### Point defects in crystals that contain sulfur: calculated gap between filled and empty levels and maximum shift of a host atom

The table below lists the gap between filled and empty levels and maximum shift of a host atom of 8 point defects in crystals that contain sulfur, calculated with GFN1-xTB in tblite 0.8.0.

| crystal | crystal structure | defect | gap between filled and empty levels (eV) | max. shift of a host atom (Å) |
|---|---|---|---|---|
| WMoSe2S2 | P-6m2 | O interstitial, cell of 25 atoms | 0.558 | 1.23 |
| WS2 | P6_3/mmc | W interstitial, cell of 25 atoms | 0.000 | 1.08 |
| WSeS | Pm | W vacancy (site 2 of 4), cell of 23 atoms | 0.111 | 0.40 |
| WMoSeS3 | P3m1 | Li interstitial, cell of 25 atoms | 0.000 | 0.30 |
| W3MoSe2S6 | P3m1 | Li interstitial, cell of 37 atoms | 0.000 | 0.20 |
| WMoS4 | – | S-on-W antisite, sheet, cell of 36 atoms | 0.514 | 0.12 |
| MoSeS | – | Se-on-S antisite, sheet, cell of 36 atoms | 1.259 | 0.05 |
| TiSeS | – | Se-on-S antisite, sheet, cell of 36 atoms | 0.062 | 0.04 |

The maximum shift of a host atom does not appear to follow the gap between filled and empty levels in any consistent way here. Averaged over the 5 crystals that contain molybdenum, the gap between filled and empty levels is 0.466 eV. The remaining crystals average 0.058 eV.